This table contains maximum atomic spin moment and Young's modulus of 10 crystals of three elements. The values come from r2SCAN+rVV10 calculations run in VASP.

| crystal | structure | max. spin moment of an atom (μB) | Young's modulus (GPa) |
|---|---|---|---|
| NiH2O2 | P3m1 | 1.657 | 30 |
| KMnBi | P4/nmm | 4.262 | 37 |
| KCoF3 | cubic perovskite | 2.758 | 67 |
| MnH2O2 | P-3m1 | 4.566 | 93 |
| KNiF3 | cubic perovskite | 1.799 | 118 |
| NiH2O2 | P-3m1 | 1.686 | 119 |
| NiSb2O6 | P-31m | 1.731 | 198 |
| NiAs2O6 | P-31m | 1.728 | 258 |
| SrCrO3 | cubic perovskite | 1.941 | 283 |
| SrMnO3 | cubic perovskite | 2.679 | 319 |

SrMnO3 has the highest Young's modulus, at 319 GPa. NiH2O2 (P3m1) has the lowest, at 30 GPa. In this table, Young's modulus and maximum atomic spin moment appear unrelated. Mean Young's modulus: 74 GPa for the 3 crystals that contain potassium, 186 GPa for the remaining ones.